## Calculated band gap and volume per atom for crystals that contain magnesium

The table below lists the band gap and volume per atom of 7 crystals that contain magnesium, all calculated with rev-vdW-DF2 in Quantum ESPRESSO. These results don't show whether each crystal can be made. Some have only been described on paper.

<table>
<tr><th>crystal</th><th>structure</th><th>band gap (eV)</th><th>volume per atom (Å³)</th></tr>
<tr><td>MgGe2SnS5</td><td>P3m1</td><td>0.168</td><td>21.06</td></tr>
<tr><td>MgCuO2</td><td>P4mm</td><td>0.000</td><td>12.97</td></tr>
<tr><td>MgCdS2</td><td>P-6m2</td><td>0.969</td><td>26.86</td></tr>
<tr><td>MgGe2SnSe5</td><td>P3m1</td><td>0.000</td><td>23.71</td></tr>
<tr><td>MgSnS2</td><td>P-6m2</td><td>0.000</td><td>29.46</td></tr>
<tr><td>MgCu2F12</td><td>P-4m2</td><td>0.313</td><td>13.33</td></tr>
<tr><td>Mg2Sc2Te2S3</td><td>P-3m1</td><td>1.525</td><td>25.94</td></tr>
</table>

Volume per atom and band gap show no clear connection in this set of crystals. Mean band gap: 0.056 eV for the 3 crystals that contain tin, 0.702 eV for all others.